Here we look at 11 crystals of space group Ima2. Their density and volume per atom were calculated in SevenNet with SevenNet-0, and the table below shows the results. Unlike the other columns, the mean atomic mass was not calculated but simply follows from the formula of each crystal.

```
crystal     density (g/cm³)  mean atomic mass (u)  volume per atom (Å³)
Cd2SeS                4.965                 83.96                  28.1
Ba2In2O5              6.075                 64.92                  17.7
Ga2AsP                4.593                 61.34                  22.2
FeNiB                 7.840                 41.78                   8.8
Al3InSbAs3            4.250                 67.79                  26.5
Ca2Ga2O5              4.409                 33.29                  12.5
Sr2In2O5              5.537                 53.88                  16.2
CdSnTeSe              6.107                109.42                  29.8
Ca2In2O5              4.912                 43.31                  14.6
Al3GaSbAs3            4.120                 62.15                  25.0
TaRuSi               11.601                103.37                  14.8
```

The volume per atom is largest for CdSnTeSe, at 29.8 Å³, and smallest for FeNiB, at 8.8 Å³. If you plot the mean atomic mass against the volume per atom, most points follow a rising trend, so a larger volume per atom usually means a higher mean atomic mass. Contrary to this tendency, Al3GaSbAs3 has a larger volume per atom than TaRuSi (25.0 Å³ against 14.8 Å³), while its mean atomic mass is lower (62.15 u against 103.37 u). Although the volume per atom of Ca2In2O5 (14.6 Å³) is close to that of TaRuSi (14.8 Å³), the mean atomic mass is 43.31 u for Ca2In2O5 and 103.37 u for TaRuSi. If we split the table into the 4 crystals that contain oxygen and the remaining ones, the mean volume per atom is 15.2 Å³ for the first group and 22.2 Å³ for the second. The series Ca2In2O5 14.6 Å³, Sr2In2O5 16.2 Å³, Ba2In2O5 17.7 Å³ shows what happens when one element moves down its group: the volume per atom rises with every step.